# Estimated Vickers hardness, longitudinal speed of sound, band gap and elastic constant C12 across crystals of space group I-4m2 that contain antimony

Here we have 13 crystals of space group I-4m2 that contain antimony, and for each one the estimated Vickers hardness, longitudinal speed of sound, band gap and elastic constant C12 were calculated with PBEsol, using VASP.

```
crystal	estimated Vickers hardness (GPa)	longitudinal speed of sound (km/s)	band gap (eV)	C12 (GPa)
AlGa2SbP2	6.2	5.5	0.5	27.9
Al5Sb2P3	5.6	6.0	0.8	31.1
Al3Sb2As	4.7	5.0	0.9	25.7
Ga3In2SbAs4	4.5	4.2	0.0	28.9
AlIn2SbP2	4.3	4.6	0.4	30.5
Ga2InSb2P	4.2	4.1	0.0	28.9
Al2InSb2As	4.1	4.4	0.3	25.5
Ga2InSb2As	4.1	4.0	0.0	25.8
GaIn2Sb2P	4.0	4.0	0.0	23.3
In2BSb2As	3.9	4.0	0.0	42.1
In5SbAs4	3.7	3.9	0.0	25.7
In2BSb3	3.3	3.8	0.0	40.2
AlIn4Sb5	3.2	3.7	0.0	21.4
```

As far as this table goes, the longitudinal speed of sound and the elastic constant C12 have no clear connection.